## Results for crystals of space group R-3m: elastic constant C13 and volume per atom

The following table presents the elastic constant C13 and volume per atom of 7 crystals of space group R-3m, as calculated with PET-OMat-S using UPET.

```
crystal,C13 (GPa),volume per atom (Å³)
FeCoNi2,78,10.999
Fe4Ni3,100,11.335
In2Ni3Cu3,93,13.590
CrCuS2,59,18.568
Na6TeC,4,28.337
ScTlTe2,21,32.194
Sn6BiAs3,28,33.333
```

Of all the entries, Fe4Ni3 shows the highest elastic constant C13 (100 GPa), while Na6TeC shows the lowest elastic constant C13 (4 GPa). A higher elastic constant C13 is, for the most part, accompanied by a smaller volume per atom. A counterexample is provided by Sn6BiAs3 and Na6TeC. With an elastic constant C13 of 28 GPa, Sn6BiAs3 exceeds the 4 GPa of Na6TeC in this respect, yet its volume per atom is larger: 33.333 Å³, as opposed to 28.337 Å³ for Na6TeC.